The table below lists the lattice parameter a and formation energy of 6 crystals of space group P3m1 that contain antimony, all calculated with PW91 in GPAW.

| crystal | a (Å) | formation energy (eV/atom) |
|---|---|---|
| GaInSb2 | 4.5145 | −0.13 |
| InAgAuSb | 4.3959 | −0.10 |
| InCuAuSb | 4.2949 | −0.12 |
| AgPdSnSb | 4.2891 | −0.23 |
| AuPdSnSb | 4.2773 | −0.31 |
| InAuPdSb | 4.2245 | −0.33 |

Across the table, the lattice parameter a ranges from 4.2245 Å for InAuPdSb to 4.5145 Å for GaInSb2. As a rule, though not in every case, the crystals with a larger lattice parameter a are also those with a higher formation energy. A counterexample is GaInSb2, whose lattice parameter a (4.5145 Å) is larger than that of InAgAuSb (4.3959 Å) but whose formation energy (−0.13 eV/atom) is lower than the value for InAgAuSb (−0.10 eV/atom). A similar lattice parameter a, 4.2949 Å for InCuAuSb and 4.2891 Å for AgPdSnSb, does not mean a similar formation energy here: the values are −0.12 eV/atom and −0.23 eV/atom.